The values in this table are formation energy and elastic constant C44 for 9 crystals of four elements, calculated in GPAW at the PBE level.

```
crystal             formation energy (eV/atom)  C44 (GPa)
Zn2HgTe2S (P3m1)                       −0.3849         17
La2LuYO6 (P3m1)                        −3.3946         61
ZnCd2Te2Se (P3m1)                      −0.5123         14
K2CdSiSe4 (I-4)                        −0.8638         11
TiTl2AgF6 (Fm-3m)                      −2.2391          1
Mg2HgTe2Se (I-4m2)                     −0.7502         19
RbKSn2O3 (R-3m)                        −1.4282          9
BaSrZr2O6 (P4/mmm)                     −3.2755         78
GaCd2CuS4 (I-42m)                      −0.6026         32
```

- The highest elastic constant C44 in the table belongs to BaSrZr2O6 (78 GPa), and the lowest to TiTl2AgF6 (1 GPa).
- In this table there is no clear relation between the elastic constant C44 and the formation energy.
- Averaged over the 3 entries that contain oxygen, the elastic constant C44 is 49 GPa, compared with 16 GPa for the remaining ones.